Each of the 6 sheets that contain tin in this table comes with its mean nearest-neighbour distance, ionisation energy and electron affinity, as calculated with rSCAN in VASP.

| crystal | mean nearest-neighbour distance (Å) | ionisation energy (eV) | electron affinity (eV) |
|---|---|---|---|
| SnS2 | 2.57 | 7.2 | 5.21 |
| SnPbBr4 | 3.01 | 6.7 | 4.22 |
| SnSeS | 2.62 | 6.6 | 5.35 |
| SnPbI2Br2 | 3.08 | 6.4 | 4.14 |
| SnSe2 | 2.72 | 6.4 | 5.30 |
| SnI2 | 3.21 | 6.2 | 3.89 |

SnI2 has the largest mean nearest-neighbour distance in the table, at 3.21 Å, and SnS2 the smallest, at 2.57 Å. A larger mean nearest-neighbour distance mostly comes with a smaller electron affinity. The trend does not hold for SnSeS and SnS2. With 2.62 Å against 2.57 Å, SnSeS is the one whose mean nearest-neighbour distance is larger, but its electron affinity is larger (5.35 eV against 5.21 eV).